## Calculated net spin moments per atom of crystals of space group P321

The following table gives calculated values for the net spin moments per atom of 7 crystals of space group P321. The calculations were carried out in VASP 6.6.1 with r2SCAN. The crystal structures used here had previously been relaxed with PBE+U. The mean atomic mass is included for comparison. It is fixed by the formula and is not a computed result.

| crystal | mean atomic mass (u) | net moment per atom (μB) |
|---|---|---|
| NaVFeF6 | 27.08 | 0.68 |
| NaMnAlF6 | 24.32 | 0.56 |
| NaMnInF6 | 34.08 | 0.56 |
| NbCrSbO6 | 40.30 | 0.44 |
| LiInCoF6 | 32.74 | 0.33 |
| La3Fe5SnO14 | 45.16 | 0.22 |
| La3MnAl5O14 | 36.11 | 0.13 |

Among these crystals, the net spin moment per atom is largest for NaVFeF6 and smallest for La3MnAl5O14, with values of 0.68 μB and 0.13 μB respectively. When we compare mean atomic mass and net spin moment per atom, we find that they tend to move in opposite directions: a higher mean atomic mass mostly goes with a smaller net spin moment per atom. The trend does not hold for NaVFeF6 and NaMnAlF6. Although the mean atomic mass of NaVFeF6 is higher (27.08 u compared with 24.32 u), its net spin moment per atom of 0.68 μB is larger than the 0.56 μB of NaMnAlF6. It is useful to divide the table into two groups. For the 3 crystals that contain sodium, the mean net spin moment per atom is 0.60 μB. For the other crystals it is 0.28 μB.